**Elastic constant C13, minimum optical phonon frequency and elastic constant C33 of crystals of space group R3m**

The table below lists the elastic constant C13, minimum optical phonon frequency and elastic constant C33 of 14 crystals of space group R3m, all calculated with MACE-MPA-0 in MACE.

| crystal | C13 (GPa) | min. optical phonon at Γ (cm⁻¹) | C33 (GPa) |
|---|---|---|---|
| LiAlTe2 | 17.00 | 38.18 | 55.09 |
| DyTlTeSe | 21.25 | 37.87 | 56.16 |
| InCdSbS | 26.97 | 37.31 | 84.00 |
| Y2Ni3AsCl | 44.73 | 59.06 | 99.17 |
| Ga2CS | 26.07 | 80.75 | 138.83 |
| CrAgSeS | 57.68 | 39.55 | 139.63 |
| Al8P7N | 59.40 | 48.49 | 189.89 |
| ScZn3InO6 | 77.46 | 53.60 | 207.99 |
| MgZn4O5 | 81.87 | 59.01 | 214.84 |
| TiTaNb2C3 | 149.60 | 83.64 | 315.76 |
| Ni2CuRu | 121.60 | 90.11 | 323.22 |
| TaNb2VC3 | 176.48 | 78.00 | 325.74 |
| B5As2P2N | 105.86 | 88.15 | 370.78 |
| FeCoNi2 | 88.99 | 97.20 | 375.64 |

Looking at the minimum optical phonon frequency, the extremes are FeCoNi2 at 97.20 cm⁻¹ and InCdSbS at 37.31 cm⁻¹. Crystals with a higher minimum optical phonon frequency tend to have a higher elastic constant C33 as well, though the trend is not strict. One pair that goes against the trend is Y2Ni3AsCl and Al8P7N. The minimum optical phonon frequency is 59.06 cm⁻¹ for Y2Ni3AsCl and 48.49 cm⁻¹ for Al8P7N, while the elastic constant C33 is 99.17 GPa and 189.89 GPa, so the elastic constant C33 of Y2Ni3AsCl is lower despite its higher minimum optical phonon frequency. For the 3 crystals that contain nickel, the mean minimum optical phonon frequency is 82.12 cm⁻¹. The rest of the table averages 58.60 cm⁻¹.